### Formation energy, volume per atom and density of states near the Fermi level of crystals that contain molybdenum

The table below lists formation energy, volume per atom and density of states near the Fermi level for 9 crystals that contain molybdenum. These are calculated values, obtained with HSE06 using the unnamed plane-wave code. Unlike the other columns, the mean atomic mass does not depend on the calculations. It is given by the formula.

| crystal | structure | formation energy (eV/atom) | volume per atom (Å³) | DOS within 0.2 eV of the Fermi level (states/eV per atom) | mean atomic mass (u) |
|---|---|---|---|---|---|
| Nb3Al2Mo3 | R32 | -0.259 | 16.014 | 0.7 | 77.57 |
| Pd3Rh5Mo | Imm2 | -0.099 | 14.005 | 0.7 | 103.31 |
| Ni4Mo | I4/m | 0.098 | 11.244 | 0.6 | 66.14 |
| Ta3Mo2 | R-3m | -0.202 | 16.835 | 0.6 | 146.95 |
| Mo3Sn | Pm-3n | 0.066 | 16.254 | 0.5 | 101.64 |
| GaMo2C | P6_3/mmc | -0.146 | 13.053 | 0.5 | 68.41 |
| TaMo7 | P4/mmm | -0.072 | 15.680 | 0.4 | 106.57 |
| W2Mo3 | I4/mmm | -0.004 | 15.571 | 0.4 | 131.11 |
| WMo3N4 | P-6m2 | -0.209 | 9.921 | 0.4 | 65.96 |

The volume per atom is largest for Ta3Mo2, with 16.835 Å³, and smallest for WMo3N4, with 9.921 Å³. Crystals with a larger volume per atom tend to have a higher mean atomic mass as well, though this is a tendency rather than a strict rule. Mo3Sn and W2Mo3 are a case where the trend breaks. Although Mo3Sn has the larger volume per atom, at 16.254 Å³ versus 15.571 Å³, its mean atomic mass is lower, at 101.64 u versus 131.11 u.